## Calculated maximum zone-centre phonon frequency without LO shift, Poisson's ratio and Young's modulus of crystals that contain sodium

Here we compare 6 crystals that contain sodium. For each, the table gives the maximum zone-centre phonon frequency without LO shift, Poisson's ratio and Young's modulus. These were calculated with PBEsol, using VASP.

| crystal | structure | max. phonon at Γ, no LO shift (cm⁻¹) | Poisson's ratio | Young's modulus (GPa) |
|---|---|---|---|---|
| NaCd3 | Cu3Au type | 190.63 | 0.343 | 36.37 |
| NaCdSb | P4/nmm | 160.65 | 0.320 | 33.13 |
| NaSrIn3P4 | P-43m | 362.04 | 0.390 | 32.09 |
| K2Na3Cl5 | I4/mmm | 232.74 | 0.266 | 30.40 |
| KNaAl2Ge2 | P4mm | 320.54 | 0.334 | 28.43 |
| NaAuO | Cmme | 638.64 | 0.435 | 18.50 |

NaCd3 has the highest Young's modulus here, 36.37 GPa. NaAuO has the lowest, 18.50 GPa. Look at the maximum zone-centre phonon frequency without LO shift and the Young's modulus side by side. Where the maximum zone-centre phonon frequency without LO shift is higher, the Young's modulus is mostly lower. NaCd3 and NaCdSb do not fit the tendency. NaCd3 has a higher maximum zone-centre phonon frequency without LO shift (190.63 cm⁻¹, against 160.65 cm⁻¹ for NaCdSb). Its Young's modulus is higher all the same (36.37 GPa, against 33.13 GPa).